### Crystals that contain silver: elastic constant C44 and volume per atom

The elastic constant C44 and volume per atom given here for 7 crystals that contain silver are computed values. They come from PBE+D3(BJ) calculations carried out with CP2K 2026.2.

| crystal | structure | C44 (GPa) | volume per atom (Å³) |
|---|---|---|---|
| AgTe | zinc blende | 1.65 | 30.880 |
| AgBr | zinc blende | 3.46 | 30.137 |
| LiAgTe | half-Heusler | 17.41 | 22.970 |
| CaAgAs | P6_3/mmc | 29.77 | 21.733 |
| LiAgSe | half-Heusler | 18.86 | 19.277 |
| Ag2Hg | P6/mmm | 4.35 | 18.765 |
| LiInAg2 | Heusler | 43.94 | 17.305 |

The volume per atom of AgTe is the largest in this set, at 30.880 Å³. At the other end, LiInAg2 has a volume per atom of 17.305 Å³. The elastic constant C44 generally decreases with increasing volume per atom. This holds for most, though not necessarily all, of the crystals. An example against the trend is CaAgAs. Its volume per atom of 21.733 Å³ exceeds the 18.765 Å³ of Ag2Hg. Its elastic constant C44 of 29.77 GPa is nonetheless higher than that of Ag2Hg, which is 4.35 GPa. Splitting the table helps here. The 3 crystals that contain lithium average 19.851 Å³ in volume per atom, and the rest average 25.379 Å³.